We calculated the change in volume per atom and gap between filled and empty levels of 9 chromium-doped crystals with rVV10, using the unnamed plane-wave code, and collect the results in the table below.

| crystal | crystal structure | defect | change in volume (%) | gap between filled and empty levels (eV) |
|---|---|---|---|---|
| Sb2Te3 | R-3m | Cr-doped, cell of 35 atoms | -1.34 | 0.132 |
| WMo3S8 | Imm2 | Cr-doped, cell of 24 atoms | -1.10 | 0.538 |
| WSe2 | P6_3/mmc | Cr-doped, cell of 24 atoms | -0.83 | 0.689 |
| WMoTe4 | Cm | Cr-doped, cell of 36 atoms | -0.34 | 0.376 |
| MoS2 | P6_3/mmc | Cr-doped, cell of 24 atoms | -1.13 | 0.558 |
| InSe | R3m | Cr-doped, cell of 28 atoms | -2.79 | 0.000 |
| WTe2 | P6_3/mmc | Cr-doped, cell of 24 atoms | -0.57 | 0.572 |
| WMo3Te7Se | P3m1 | Cr-doped, cell of 48 atoms | -0.30 | 0.478 |
| WMoTe2S2 | P-6m2 | Cr-doped, −1.6% biaxial strain in the (0001) plane, cell of 24 atoms | -0.53 | 0.000 |

Within this set, the gap between filled and empty levels and the change in volume per atom show no clear relation to each other. The change in volume per atom ranges from -2.79 % for Cr-doped InSe to -0.30 % for Cr-doped WMo3Te7Se.